The band gaps below are computed values. We got them with HSE06 in VASP, for 8 crystals of three elements. One thing to know: the crystal structures came from an earlier relaxation with r2SCAN. One column doesn't come from the calculations: the mean atomic mass. You get that from the formula.

```
crystal   structure  band gap (eV)  mean atomic mass (u)
AlIn2N3          Cc          1.790                 49.77
Sc3InN4      I4/mmm          1.619                 38.21
Zr3HfN4        C2/m          0.000                 63.52
Mg4Te3Se      P-43m          2.966                 69.87
SrCdO2       P4/mmm          1.273                 58.01
CdHgS2       P4/mmm          0.000                 94.28
Ag3PS3          R3c          2.115                 64.39
Cu3BiO4       I-42m          0.000                 57.95
```

What about the band gap and the mean atomic mass? In this table I don't see a clear link between them.